We calculated the lattice parameter a and formation energy of 7 crystals of space group P-43m. The method was PBEsol+D3(BJ). The calculations ran in SIESTA.

```
crystal    a (Å)  formation energy (eV/atom)
Ag4SO       4.96                       0.103
GaAl3As4    5.66                      -0.358
Na5Li3Te4   6.87                      -0.927
Li3SbO4     5.34                      -1.362
Li4SO       4.65                      -1.414
Na7LiO4     5.36                      -1.440
Na5Li3O4    5.18                      -1.524
```

No crystal in the table has a lattice parameter a above that of Na5Li3Te4, which is 6.87 Å. No crystal has one below that of Li4SO, which is 4.65 Å. Sort the crystals by lattice parameter a. The formation energy then follows no clear trend. Take the 3 crystals that contain sodium. Their lattice parameters a average 5.80 Å. The remaining crystals average 5.15 Å.